**Table of phonon-limited resistivity at 300 K, density of states near the Fermi level and mean nearest-neighbour distance for crystals that contain indium**

The table covers 6 crystals that contain indium. Their phonon-limited resistivity at 300 K, density of states near the Fermi level and mean nearest-neighbour distance were not measured but calculated, using PBEsol as implemented in the unnamed code.

```
crystal,resistivity from phonons at 300 K (μΩ cm),DOS within 0.2 eV of the Fermi level (states/eV per atom),mean nearest-neighbour distance (Å)
InAg5 (P-62m),4.5,0.278,2.895
InCu5 (P-62m),4.3,0.302,2.571
InAu2 (I4/mmm),7.9,0.326,2.817
InPd5 (P-62m),10.5,0.814,2.763
Sr3InO (Pm-3m),99.5,0.963,2.785
Ti3In (Pm-3n),81.3,1.286,2.667
```

A higher phonon-limited resistivity at 300 K tended to go with a higher density of states near the Fermi level in this table. An example that did not follow was InAg5 against InCu5. The phonon-limited resistivity at 300 K was 4.5 μΩ cm for InAg5 and 4.3 μΩ cm for InCu5, yet the density of states near the Fermi level of InAg5 (0.278 states/eV per atom) was lower than that of InCu5 (0.302 states/eV per atom). The density of states near the Fermi level was highest for Ti3In and lowest for InAg5, with values of 1.286 states/eV per atom and 0.278 states/eV per atom.